Computed values of formation energy, mean nearest-neighbour distance and density: crystals that contain platinum

Calculations with HSE06 in the unnamed code gave the formation energy, mean nearest-neighbour distance and density shown here for 9 crystals that contain platinum. The mean atomic mass derives from the composition alone and was not part of the calculations.

| crystal | formation energy (eV/atom) | mean nearest-neighbour distance (Å) | mean atomic mass (u) | density (g/cm³) |
|---|---|---|---|---|
| Al3NiCuPt (Amm2) | -0.586 | 2.48 | 66.4 | 8.2 |
| CoPtSiGe (Pmn2_1) | -0.436 | 2.33 | 88.7 | 10.7 |
| LaGa3Pt (I4mm) | -0.963 | 2.63 | 108.6 | 9.0 |
| Pt4GeSe5 (R-3m) | -0.078 | 2.61 | 124.8 | 11.3 |
| Cd8CuPt3 (Pm-3m) | -0.202 | 2.76 | 129.0 | 9.9 |
| ScAu7Pt (Imm2) | -0.311 | 2.80 | 179.9 | 17.1 |
| Pt2W (I4/mmm) | -0.275 | 2.73 | 191.3 | 20.7 |
| TaPt4 (I4/m) | -0.686 | 2.77 | 192.3 | 20.6 |
| Au5Pt3 (R-3m) | 0.018 | 2.83 | 196.3 | 19.7 |

Of all entries, Au5Pt3 has the largest mean nearest-neighbour distance, 2.83 Å, and CoPtSiGe the smallest mean nearest-neighbour distance, 2.33 Å. The table shows a tendency for the mean nearest-neighbour distance to be larger in crystals whose mean atomic mass is higher. Against the trend, CoPtSiGe, although its mean atomic mass (88.7 u) is higher than that of Al3NiCuPt (66.4 u), has a mean nearest-neighbour distance of 2.33 Å, which is smaller than the 2.48 Å of Al3NiCuPt.